## Crystals of three elements, mean nearest-neighbour distance and net spin moment per atom

Below are mean nearest-neighbour distance and net spin moment per atom of 17 crystals of three elements, calculated with PBE using VASP 6.6.1.

```
crystal    structure  mean nearest-neighbour distance (Å)  net moment per atom (μB)
MnFeCo2       P4/mmm                                 2.46                     2.244
Mn5HgTe6        P3m1                                 2.77                     2.081
Fe3RhN         Pm-3m                                 2.08                     1.752
Li2NdIn      Heusler                                 3.06                     0.859
CdCoO2           R3m                                 2.02                     0.758
TaCo2Ni         Pmm2                                 2.47                     0.549
TiCo2Bi      Heusler                                 2.70                     0.449
ZrHf2V          Imm2                                 2.81                     0.430
NiCuRh          I4mm                                 2.54                     0.428
Mn5Pt2Re      P4/mmm                                 2.63                     0.392
Al2Cu3Ru3       R-3m                                 2.57                     0.279
FeNiB2         I-4m2                                 1.96                     0.274
Zr3VN4          Cmmm                                 2.24                     0.181
BaCuF4        Cmc2_1                                 2.12                     0.167
CeNO4           Cmcm                                 1.57                     0.167
Al3CoN           R3m                                 1.90                     0.131
CeLuSn6       P4/mmm                                 3.30                     0.104
```

Sorting by the mean nearest-neighbour distance does not sort the net spin moment per atom in any clear way. The net spin moment per atom ranges from 0.104 μB for CeLuSn6 to 2.244 μB for MnFeCo2. The mean nearest-neighbour distance of Fe3RhN and BaCuF4 is nearly the same, 2.08 Å vs 2.12 Å, while the net spin moment per atom is 1.752 μB vs 0.167 μB.